Computed density, elastic constant C33 and mean nearest-neighbour distance for a set of crystals of three elements

The table below collects the calculated density, elastic constant C33 and mean nearest-neighbour distance of 14 crystals of three elements, obtained with PET-OMAD-S in UPET 0.3.1. The mean atomic mass in the table is not a result of the calculations but follows from the formula.

```
crystal   structure  density (g/cm³)  C33 (GPa)  mean atomic mass (u)  mean nearest-neighbour distance (Å)
Zn6TeSe5         R3              5.4     114.71                    76                                2.456
Zn2CdSe3       P3m1              5.5     105.47                    80                                2.468
LaAsO4       I4_1/a              5.7     153.45                    46                                1.861
Rb3I2Br      P4/mmm              4.2      30.72                    98                                3.672
CaRu2P2      I4/mmm              6.5     114.44                    61                                2.477
Mg2CdS3       I-4m2              3.1      67.98                    43                                2.459
In2B3N5         R3m              5.9     524.31                    33                                1.686
CdSnN2          R3m              6.9     201.35                    65                                2.086
LiMoS2         R-3m              4.7     128.03                    42                                2.459
YTaC2          R-3m              9.5     417.99                    73                                2.293
K2NiCl4      P4/mmm              2.4      22.19                    40                                2.464
KZnSb      P6_3/mmc              4.1      30.94                    75                                2.957
Ge4PbC3        P3m1              6.9     244.56                    67                                1.977
WMoC           P3m1             13.1     493.09                    97                                2.107
```

Across the table, the elastic constant C33 is highest for In2B3N5 (524.31 GPa) and lowest for K2NiCl4 (22.19 GPa). A higher elastic constant C33 is, for the most part, accompanied by a higher density. An exception appears with In2B3N5 and CdSnN2. Although In2B3N5 has the higher elastic constant C33 (524.31 GPa against 201.35 GPa), its density of 5.9 g/cm³ is lower than the 6.9 g/cm³ of CdSnN2. Averaged over the 3 crystals that contain carbon, the elastic constant C33 comes to 385.21 GPa, while the others average 135.78 GPa.